## Films with (10-10) faces: minimum direct gap, mean nearest-neighbour distance, electron affinity and ionisation energy

Below are the minimum direct gap, mean nearest-neighbour distance, electron affinity and ionisation energy of 11 films with (10-10) faces, all computed with PBEsol using the unnamed code.

```
crystal,crystal structure,film,minimum direct gap (eV),mean nearest-neighbour distance (Å),electron affinity (eV),ionisation energy (eV)
MgZn2Cd3O6(10-10),P31m,10.1 Å,0.94,1.981,4.980,5.9
In6SbAs3P2(10-10),P31m,6.4 Å,1.26,2.574,4.280,5.2
WTeO6(10-10),R-3,4.4 Å,1.15,1.840,7.585,8.7
Al2Ga2In2Sb3As3(10-10),–,"7 Å, Sb at the surface",0.15,2.530,3.910,4.1
AlInCu2O4(10-10),P-3m1,8.0 Å,0.97,1.876,4.465,4.9
GaIn5N6(10-10),P31m,10.4 Å,0.49,2.044,4.885,5.3
AcN(10-10),wurtzite,7.3 Å,0.55,2.366,1.885,2.1
AlInO3(10-10),P6_3/mmc,11.3 Å,1.45,1.912,4.292,5.6
SrCa2F6(10-10),P-3m1,13.6 Å,5.90,2.285,1.293,7.1
K2TiF6(10-10),P-3m1,19.8 Å,4.97,2.068,2.496,7.5
Ca2PbF6(10-10),P-3m1,6.8 Å,5.02,2.232,2.165,6.9
```

In most cases, a crystal with a larger minimum direct gap also has a higher ionisation energy. In6SbAs3P2(10-10) and MgZn2Cd3O6(10-10) are an exception. With 1.26 eV against 0.94 eV, In6SbAs3P2(10-10) has the larger minimum direct gap, yet its ionisation energy of 5.2 eV is lower than the 5.9 eV of MgZn2Cd3O6(10-10). The largest minimum direct gap belongs to SrCa2F6(10-10) at 5.90 eV, the smallest minimum direct gap to Al2Ga2In2Sb3As3(10-10) at 0.15 eV.